Calculations with SevenNet-l3i5 in SevenNet 0.13.0 supply the volume per atom and formation energy of 15 crystals of three elements, and these values make up the table below. The mean atomic mass is given for reference. It is determined by the formula rather than by the calculations.

| crystal | structure | volume per atom (Å³) | mean atomic mass (u) | formation energy (eV/atom) |
|---|---|---|---|---|
| MgZn2O3 | Cmc2_1 | 12.4 | 34 | -1.84 |
| La9Pd5Pt | P1 | 28.3 | 132 | -0.73 |
| CePt2Si2 | P4/nmm | 17.9 | 117 | -1.10 |
| Hf2SnO6 | Immm | 11.1 | 64 | -2.76 |
| FePd6Pt | P4/mmm | 15.0 | 111 | -0.01 |
| Ga3SbAs2 | P3m1 | 25.6 | 80 | -0.26 |
| NbAlRu2 | Heusler | 15.0 | 81 | -0.65 |
| Mg4Te3Se | P3m1 | 32.5 | 70 | -0.96 |
| CaTaO3 | I4/mcm | 12.6 | 54 | -2.82 |
| Zn2CdO3 | I4/mmm | 11.5 | 49 | -1.13 |
| Al2CoNi | P4/mmm | 11.9 | 43 | -0.66 |
| Al4GeO8 | C2/m | 10.2 | 24 | -2.70 |
| CdGe2Te3 | P-3m1 | 27.6 | 107 | -0.14 |
| VGeSn | Fdd2 | 17.8 | 81 | 0.09 |
| Si5Ge2C3 | P3m1 | 13.8 | 32 | 0.08 |

A general tendency may be observed here: the higher the mean atomic mass, the larger, as a rule, the volume per atom. One exception is Hf2SnO6. Its mean atomic mass of 64 u exceeds the 32 u of Si5Ge2C3, while its volume per atom, at 11.1 Å³, is smaller than that of Si5Ge2C3, at 13.8 Å³. Consider, too, FePd6Pt and Mg4Te3Se. Here FePd6Pt has the higher mean atomic mass, 111 u against 70 u, while its volume per atom of 15.0 Å³ is smaller than that of Mg4Te3Se (32.5 Å³). With mean atomic masses of 80 u and 81 u, Ga3SbAs2 and NbAlRu2 are almost alike in this respect, yet the volume per atom is 25.6 Å³ for the one and 15.0 Å³ for the other. The mean volume per atom is 11.6 Å³ among the 5 crystals that contain oxygen and 20.5 Å³ among the rest. Of the crystals in the table, Mg4Te3Se has the largest volume per atom, at 32.5 Å³, and Al4GeO8 the smallest, at 10.2 Å³.